Scope: 12 point defects in crystals that contain titanium. Quantities: density of states near the Fermi level and change in volume per atom. Method: PBE, run in the unnamed code.

| crystal | crystal structure | defect | DOS within 0.4 eV of the Fermi level (states/eV per atom) | change in volume (%) |
|---|---|---|---|---|
| TiNbAl6 | Cmmm | 2.78% Sn | 0.32 | 0.863 |
| Zr2HfTiSi4 | Pm | W-doped, cell of 32 atoms | 0.38 | -1.648 |
| TiAl4W | Amm2 | 16.7% Hf | 0.57 | 1.012 |
| TiCoSi | P-62m | As-doped, cell of 27 atoms | 0.77 | 0.444 |
| Ti3Al2Mo3C4 | P3m1 | 12.5% Sn | 0.45 | 0.925 |
| TiSi2 | Fddd | 6.25% Sn, −3% biaxial strain in the (010) plane | 0.35 | 1.497 |
| ZrTiPt2Si4 | Pm | 12.5% Au | 0.44 | 1.073 |
| TiVSiGe | Pmm2 | 12.5% In | 0.73 | 2.051 |
| TiWSi2 | P-6m2 | Mn-doped, cell of 36 atoms | 0.54 | -1.125 |
| ZrTi2PdSi4 | Pm | Au-doped, cell of 32 atoms | 0.62 | 0.877 |
| Hf3Ti2N5 | R-3m | 8.33% Zr | 0.36 | 0.170 |
| Ti2NbAlC2 | P3m1 | W-doped, cell of 48 atoms | 0.33 | -0.466 |

In this table, the change in volume per atom and the density of states near the Fermi level show no clear relation. The density of states near the Fermi level ranges from 0.32 states/eV per atom for TiNbAl6 with 2.78% Sn to 0.77 states/eV per atom for As-doped TiCoSi. TiNbAl6 with 2.78% Sn and Au-doped ZrTi2PdSi4 have nearly the same change in volume per atom (0.863 % and 0.877 %) but clearly different densities of states near the Fermi level (0.32 states/eV per atom and 0.62 states/eV per atom). For the 7 crystals that contain silicon, the mean density of states near the Fermi level is 0.55 states/eV per atom, compared with 0.41 states/eV per atom for the others.